Calculations with r2SCAN in VASP gave the band gap on the k-point mesh and maximum atomic spin moment of the 8 crystals that contain thallium listed here. The crystal structures had been relaxed with PBE+U before these calculations. A gap below 0.1 eV counts as zero.

\begin{tabular}{lrrr}
\hline
crystal & structure & gap on the k-point mesh (eV) & max. spin moment of an atom (μB) \\
\hline
CrTl4CuF8 & P4/mmm & 0.0 & 3.3 \\
TlFeSiO4 & P2\_13 & 2.7 & 4.1 \\
Mn2Tl2O3 & P4\_32\_12 & 0.9 & 4.4 \\
CrTlMo2O8 & P-3m1 & 2.6 & 2.8 \\
Na11Mn2Tl3O9 & P3 & 0.5 & 4.4 \\
Na2MnTl3F9 & Pmc2\_1 & 1.6 & 2.8 \\
NaTlCo2O4 & C2/m & 0.0 & 2.8 \\
VZnTl2F7 & Ima2 & 1.0 & 1.9 \\
\hline
\end{tabular}

The band gap on the k-point mesh showed no clear dependence on maximum atomic spin moment across the table.